# Calculated Poisson's ratio and elastic constant C13 of crystals of space group P4/mmm

We calculate the Poisson's ratio and elastic constant C13 of 11 crystals of space group P4/mmm with PBEsol, using the unnamed plane-wave code, and collect the values in the table below. The calculations do not establish that all of these crystals can be made. Several of them exist only in theory.

| crystal | Poisson's ratio | C13 (GPa) |
|---|---|---|
| Ti2TaNbC4 | 0.2049 | 114.90 |
| FeSi2 | 0.2267 | 104.27 |
| Ti2NbAl5 | 0.2272 | 69.94 |
| BaHf2PbO6 | 0.2665 | 86.96 |
| ZrHfCO | 0.2669 | 88.45 |
| NbAl2Ru3 | 0.2855 | 149.19 |
| WMo3 | 0.2996 | 182.02 |
| ZrMoN2 | 0.3179 | 134.41 |
| InNiCu2 | 0.3465 | 122.84 |
| TaNbW2 | 0.3529 | 186.17 |
| Ti5Ni3 | 0.3570 | 141.79 |

The Poisson's ratio is highest for Ti5Ni3, at 0.3570, and lowest for Ti2TaNbC4, at 0.2049. Where the Poisson's ratio is higher, the elastic constant C13 is mostly higher too. Compared with Ti2TaNbC4, BaHf2PbO6 has a higher Poisson's ratio, 0.2665 against 0.2049, but an elastic constant C13 that is lower, 86.96 GPa against 114.90 GPa.